### Films with (11-20) faces that contain platinum and their calculated work function and density of states near the Fermi level

The table below lists the work function and density of states near the Fermi level of 11 films with (11-20) faces that contain platinum, calculated with r2SCAN in VASP. These calculations were performed on structures relaxed earlier with PBEsol.

```json
[
  {"crystal": "Au3Pd2Pt(11-20)", "crystal structure": "–", "film": "8 Å, Pt at the surface", "work function (eV)": 5.3, "DOS within 0.2 eV of the Fermi level (states/eV per atom)": 0.99},
  {"crystal": "NiPt(11-20)", "crystal structure": "WC type", "film": "5.4 Å", "work function (eV)": 4.9, "DOS within 0.2 eV of the Fermi level (states/eV per atom)": 0.89},
  {"crystal": "Ni3Cu2Pt(11-20)", "crystal structure": "–", "film": "7 Å, Pt at the surface", "work function (eV)": 4.8, "DOS within 0.2 eV of the Fermi level (states/eV per atom)": 0.87},
  {"crystal": "Au5Pd3Pt2(11-20)", "crystal structure": "–", "film": "7 Å, Pt at the surface", "work function (eV)": 5.0, "DOS within 0.2 eV of the Fermi level (states/eV per atom)": 0.82},
  {"crystal": "Ba2PdPtAs2(11-20)", "crystal structure": "–", "film": "9 Å, Pt at the surface", "work function (eV)": 3.4, "DOS within 0.2 eV of the Fermi level (states/eV per atom)": 0.80},
  {"crystal": "FeNiPt(11-20)", "crystal structure": "P3m1", "film": "5.3 Å", "work function (eV)": 4.6, "DOS within 0.2 eV of the Fermi level (states/eV per atom)": 0.78},
  {"crystal": "MnAlPt(11-20)", "crystal structure": "P6_3/mmc", "film": "4.3 Å", "work function (eV)": 4.7, "DOS within 0.2 eV of the Fermi level (states/eV per atom)": 0.67},
  {"crystal": "CoCuPt(11-20)", "crystal structure": "P3m1", "film": "5.3 Å", "work function (eV)": 4.7, "DOS within 0.2 eV of the Fermi level (states/eV per atom)": 0.61},
  {"crystal": "PtSn(11-20)", "crystal structure": "NiAs type", "film": "8.2 Å", "work function (eV)": 4.7, "DOS within 0.2 eV of the Fermi level (states/eV per atom)": 0.57},
  {"crystal": "Al5NiCuPt2(11-20)", "crystal structure": "P3m1", "film": "8.1 Å", "work function (eV)": 4.6, "DOS within 0.2 eV of the Fermi level (states/eV per atom)": 0.49},
  {"crystal": "CoPtO2(11-20)", "crystal structure": "R-3m", "film": "7.0 Å", "work function (eV)": 4.5, "DOS within 0.2 eV of the Fermi level (states/eV per atom)": 0.39}
]
```

In general, a larger work function is accompanied by a higher density of states near the Fermi level. An exception is PtSn(11-20): its work function (4.7 eV) is larger than that of Ba2PdPtAs2(11-20) (3.4 eV), yet its density of states near the Fermi level (0.57 states/eV per atom) is lower than that of Ba2PdPtAs2(11-20) (0.80 states/eV per atom). A further exception is found for CoCuPt(11-20) and FeNiPt(11-20). Although CoCuPt(11-20) has the larger work function (4.7 eV against 4.6 eV), its density of states near the Fermi level is lower than that of FeNiPt(11-20) (0.61 states/eV per atom against 0.78 states/eV per atom). Averaged over the 3 crystals that contain palladium, the density of states near the Fermi level is 0.87 states/eV per atom, and over the others 0.66 states/eV per atom.